### Young's modulus and minimum optical phonon frequency calculated for crystals of space group C2/m that contain nitrogen

We calculated the Young's modulus and minimum optical phonon frequency of 13 crystals of space group C2/m that contain nitrogen with MACE-MPA-0 in MACE 0.3.16. The results are collected in the table.

```
crystal	Young's modulus (GPa)	min. optical phonon at Γ (cm⁻¹)
WMo2N3	560.19	112
Ti4CN3	467.83	176
Ti5CN4	456.60	176
TaNb5N6	422.34	101
Ti4AlN5	382.58	146
Y2Sc5N7	344.35	133
YAl6GaN8	336.47	-134
Zr2HfN3	335.75	96
ZrHfTi4N6	335.21	124
Hf5NbN6	310.80	75
Y3Sc2InN6	283.47	80
Hf4VCr2N7	260.21	100
Sr4CoCuN4	76.17	91
```

A similar Young's modulus does not imply a similar minimum optical phonon frequency: YAl6GaN8 and Zr2HfN3 have 336.47 GPa and 335.75 GPa in the first, but -134 cm⁻¹ and 96 cm⁻¹ in the second. In general, the minimum optical phonon frequency is higher where the Young's modulus is higher. YAl6GaN8 and Hf4VCr2N7 run against this tendency. The Young's modulus is 336.47 GPa for YAl6GaN8 and 260.21 GPa for Hf4VCr2N7, but the minimum optical phonon frequency of YAl6GaN8, -134 cm⁻¹, is lower than that of Hf4VCr2N7, 100 cm⁻¹. The comparison of WMo2N3 with Ti4AlN5 likewise departs from the trend: with a higher Young's modulus of 560.19 GPa against 382.58 GPa, WMo2N3 still has a lower minimum optical phonon frequency, 112 cm⁻¹ compared with 146 cm⁻¹. The 3 crystals that contain yttrium have a mean minimum optical phonon frequency of 26 cm⁻¹. For the others, the mean is 120 cm⁻¹. Where the table lists a negative phonon frequency, the mode is imaginary. The corresponding structure is therefore not stable in this form.